Here you will find 7 point defects in crystals that contain germanium, each with its maximum atomic spin moment and maximum gap near the Fermi level. None of these values are measured. They come from LAK calculations run in VASP 6.6.1. All crystal structures were first relaxed with r2SCAN, and the calculations were then done on those structures.

| crystal | crystal structure | defect | max. spin moment of an atom (μB) | max. gap near the Fermi level (eV) |
|---|---|---|---|---|
| Si3Ge3N8 | C2 | Bi-doped, cell of 28 atoms | 0.2 | 1.27 |
| HfTi2GeO8 | P3 | 12.5% N | 0.6 | 2.84 |
| Ge2SiN4 | I-42d | In-doped, cell of 28 atoms | 0.1 | 2.83 |
| Hf2GeSnO6 | – | Nb-doped, sheet, cell of 30 atoms | 0.8 | 2.21 |
| ZnGeN2 | Pna2_1 | V-doped, cell of 32 atoms | 1.0 | 1.68 |
| Si2GeN4 | Pm | Sb-doped, cell of 28 atoms | 0.2 | 1.80 |
| SiGe2Sn3N8 | Imm2 | Sn vacancy (4-fold site), cell of 27 atoms | 0.4 | 0.21 |

The maximum gap near the Fermi level ranges from 0.21 eV for the Sn vacancy in SiGe2Sn3N8 to 2.84 eV for HfTi2GeO8 with 12.5% N. Knowing the maximum atomic spin moment of a crystal in this table tells you little about its maximum gap near the Fermi level.